Calculated band gap on the k-point mesh and maximum atomic spin moment for crystals that contain iron

The band gap on the k-point mesh and maximum atomic spin moment of 14 crystals that contain iron were calculated with r2SCAN, using VASP 6.6.1, and are given in the table. The input structures are PBE+U relaxed structures. A gap below 0.1 eV counts as zero. The mean atomic mass is fixed by the formula and is not a result of the runs.

```
crystal              mean atomic mass (u)  gap on the k-point mesh (eV)  max. spin moment of an atom (μB)
Li4Fe2O5 (C2/c)                        20                          1.55                              3.93
Li6Fe5SbO12 (C2)                       26                          0.00                              4.09
NaTi2FeO6 (P4mm)                       27                          1.01                              4.01
LiFeSe2O8 (C2/m)                       29                          1.44                              4.17
MgFeMo2O8 (C2/m)                       33                          0.76                              3.67
Fe2Ni3GeO8 (P6_3mc)                    35                          1.47                              3.95
SrFe2As2O8 (R-3)                       37                          0.17                              3.66
Na4FeAuO5 (Cmcm)                       39                          1.92                              4.01
Mn4Fe3PtO12 (P-1)                      39                          0.53                              4.59
K2Fe2Sb2O7 (P-3m1)                     42                          2.69                              3.95
Rb3FeSn2O7 (C2/c)                      51                          2.44                              4.01
TlFeOF3 (P2_1)                         56                          0.00                              4.08
Ba4TaFeO8 (Cmmm)                       65                          1.34                              4.12
Cs4FeSbO5 (Cm)                         72                          0.76                              3.86
```

Sorting by band gap on the k-point mesh gives no clear trend in maximum atomic spin moment.